### Selected crystals of two elements: calculated minimum optical phonon frequency, density, maximum zone-centre phonon frequency without LO shift and mean nearest-neighbour distance

Listed below are 15 crystals of two elements with their minimum optical phonon frequency, density, maximum zone-centre phonon frequency without LO shift and mean nearest-neighbour distance. All values were computed with Stillinger-Weber using LAMMPS.

\begin{tabular}{lrrrrr}
\hline
crystal & structure & min. optical phonon at Γ (cm⁻¹) & density (g/cm³) & max. phonon at Γ, no LO shift (cm⁻¹) & mean nearest-neighbour distance (Å) \\
\hline
GaN & wurtzite & 172.1 & 6.054 & 866.5 & 1.9538 \\
CdS & wurtzite & 96.5 & 4.830 & 383.0 & 2.5266 \\
ZnS & wurtzite & 85.1 & 4.097 & 473.8 & 2.3408 \\
ZnSe & P6\_422 & 77.5 & 5.542 & 281.6 & 2.5436 \\
ZnSe & wurtzite & 77.1 & 5.263 & 337.8 & 2.4547 \\
CdSe & wurtzite & 73.8 & 5.741 & 259.8 & 2.6196 \\
ZnTe & wurtzite & 58.6 & 5.644 & 279.5 & 2.6418 \\
HgS & wurtzite & 54.8 & 7.687 & 349.1 & 2.5366 \\
HgSe & wurtzite & 45.5 & 8.246 & 216.3 & 2.6343 \\
HgTe & wurtzite & 37.9 & 8.086 & 170.8 & 2.7972 \\
CdTe & P6\_3mc & 36.4 & 5.864 & 203.9 & 2.8045 \\
HgTe & P6\_3mc & 26.1 & 8.085 & 170.8 & 2.7968 \\
CdTe & P6\_422 & 22.4 & 6.216 & 172.6 & 2.8912 \\
CdTe & P3\_121 & 22.3 & 6.216 & 172.6 & 2.8912 \\
HgTe & P6\_422 & 15.1 & 8.695 & 155.9 & 2.8654 \\
\hline
\end{tabular}

Values of mean nearest-neighbour distance along a group: ZnSe (wurtzite) 2.4547 Å, CdSe 2.6196 Å, HgSe 2.6343 Å. Each step down the group increases the mean nearest-neighbour distance. Crystals with a larger mean nearest-neighbour distance tend to have a lower minimum optical phonon frequency. An exception is CdSe: its mean nearest-neighbour distance is larger than that of HgS (2.6196 Å against 2.5366 Å), yet its minimum optical phonon frequency is higher (73.8 cm⁻¹ against 54.8 cm⁻¹).